The table lists maximum atomic spin moment, substitution energy, distance to the site's neighbours and change in volume per atom for 9 nickel-doped crystals. All values were calculated at the PBEsol level with VASP.

| crystal | crystal structure | defect | max. spin moment of an atom (μB) | substitution energy (eV) | mean distance to neighbours (Å) | change in volume (%) |
|---|---|---|---|---|---|---|
| NaFeO2 | P4_12_12 | Ni-doped, cell of 32 atoms | 3.43 | 1.88 | 1.847 | -0.51 |
| FeCo | CsCl type | Ni-doped, cell of 32 atoms | 2.72 | 0.15 | 2.461 | -0.38 |
| AlF3 | R-3c | Ni-doped, cell of 32 atoms | 0.80 | 8.85 | 1.865 | -1.68 |
| TaCo2 | cubic Laves | Ni-doped, cell of 24 atoms | 0.26 | 0.00 | 2.354 | 0.09 |
| KMnF3 | cubic perovskite | Ni-doped, cell of 40 atoms | 4.47 | 1.56 | 2.043 | -1.87 |
| MgZn3O4 | I-42m | Ni-doped, cell of 32 atoms | 1.53 | 2.50 | 1.947 | -0.25 |
| Co | Fd-3m | Ni-doped, cell of 24 atoms | 1.77 | 0.32 | 2.691 | 0.10 |
| LaCoCuSi2 | I-4m2 | Ni-doped, cell of 25 atoms | 0.59 | -0.45 | 2.366 | 0.10 |
| Na3AuS2 | R-3c | Ni-doped, cell of 24 atoms | 0.72 | 1.07 | 2.089 | -1.01 |

Of all entries, Ni-doped AlF3 has the highest substitution energy, at 8.85 eV, and Ni-doped LaCoCuSi2 the lowest, at -0.45 eV. A larger distance to the site's neighbours mostly goes with a lower substitution energy. Ni-doped Co departs from the tendency relative to Ni-doped TaCo2: distance to the site's neighbours 2.691 Å against 2.354 Å, substitution energy 0.32 eV against 0.00 eV. Its substitution energy is thus higher although its distance to the site's neighbours is larger.

The defects are neutral. Their energies refer to atoms exchanged with the pure elements.